The table lists the density of states near the Fermi level, mean nearest-neighbour distance and Fermi velocity of 7 crystals of space group I-4m2, calculated with PBEsol in the unnamed code. We take the mean atomic mass from the formula. It is not a calculation result.

| crystal | mean atomic mass (u) | DOS within 0.2 eV of the Fermi level (states/eV per atom) | mean nearest-neighbour distance (Å) | mean Fermi velocity (×10⁵ m/s) |
|---|---|---|---|---|
| TiAl2Ag | 52.43 | 0.761 | 2.7484 | 3.80 |
| TiAgRu2 | 89.47 | 1.012 | 2.7143 | 2.59 |
| TiGaAgRu | 81.63 | 0.612 | 2.6563 | 3.73 |
| TiGe | 60.25 | 0.378 | 2.5370 | 3.63 |
| NbRuSi2 | 62.54 | 0.791 | 2.5703 | 3.75 |
| TiAlAgRu | 70.95 | 0.663 | 2.6402 | 3.44 |
| TaAlAgRu | 104.22 | 0.928 | 2.6873 | 3.23 |

In general, where the mean atomic mass is higher, the Fermi velocity is lower. The trend fails for TiGaAgRu against TiGe: TiGaAgRu leads in mean atomic mass (81.63 u against 60.25 u), but its Fermi velocity is higher (3.73 ×10⁵ m/s against 3.63 ×10⁵ m/s). The Fermi velocity ranges from 2.59 ×10⁵ m/s for TiAgRu2 up to 3.80 ×10⁵ m/s for TiAl2Ag.